### Crystals that contain oxygen: longitudinal speed of sound, Debye temperature and density

The table lists the longitudinal speed of sound, Debye temperature and density of 9 crystals that contain oxygen, calculated with MACE-MPA-0 in MACE.

| crystal | longitudinal speed of sound (km/s) | elastic Debye temperature (K) | density (g/cm³) |
|---|---|---|---|
| SrY4PbO8 (Amm2) | 5.06 | 333.65 | 5.9 |
| NbSbO5 (Cc) | 6.01 | 496.01 | 5.6 |
| LiBiO3 (R-3c) | 4.96 | 384.22 | 7.0 |
| Ca2SiCO6 (R32) | 6.21 | 452.52 | 2.6 |
| Ba2SnO4 (Pbam) | 4.54 | 307.82 | 6.1 |
| Lu4NbAlO10 (Cc) | 4.54 | 338.58 | 7.1 |
| YAl2InO6 (R3) | 7.32 | 574.36 | 5.2 |
| Sr2TiNbO6 (Fm-3m) | 7.39 | 580.37 | 5.3 |
| In3Ag5O4 (C2/m) | 2.50 | 124.27 | 6.6 |

The longitudinal speed of sound of Sr2TiNbO6 is the highest in the table, at 7.39 km/s, and that of In3Ag5O4 the lowest, at 2.50 km/s. The Debye temperature and the longitudinal speed of sound broadly move together: crystals with a higher Debye temperature generally have a higher longitudinal speed of sound. Compare NbSbO5 with Ca2SiCO6: the Debye temperature is 496.01 K against 452.52 K, so higher for NbSbO5, while the longitudinal speed of sound of NbSbO5 is lower, 6.01 km/s against 6.21 km/s.